**Crystals of space group C2/m that contain nitrogen: density and lattice parameter c**

Using SIESTA and the revPBE method, we computed the density and lattice parameter c for 8 crystals of space group C2/m that contain nitrogen, and the table gathers them in one place. Unlike the other columns, the mean atomic mass requires no calculation of the crystal. The formula alone fixes it.

| crystal | mean atomic mass (u) | density (g/cm³) | c (Å) |
|---|---|---|---|
| Ti5C2N3 | 31 | 5.1 | 6.81 |
| Sr2HfTiN4 | 57 | 6.8 | 5.74 |
| Zr5C2N3 | 52 | 6.8 | 7.38 |
| Sr2ZrHfN4 | 63 | 7.0 | 5.88 |
| Sr2HfSnN4 | 66 | 7.2 | 6.01 |
| Sr2HfMoN4 | 63 | 7.6 | 5.73 |
| Nb5C2N3 | 53 | 7.9 | 7.08 |
| TaNb2N3 | 68 | 10.3 | 5.45 |

The lattice parameter c ranges from 5.45 Å for TaNb2N3 up to 7.38 Å for Zr5C2N3. There is a general tendency in the table for a higher mean atomic mass to go along with a smaller lattice parameter c. Compare Sr2HfSnN4 and Sr2HfTiN4: the mean atomic mass is higher for Sr2HfSnN4 (66 u, against 57 u), while the lattice parameter c is larger (6.01 Å, against 5.74 Å).

The volumes from revPBE are usually somewhat larger than measured values, so the densities it gives are somewhat too low.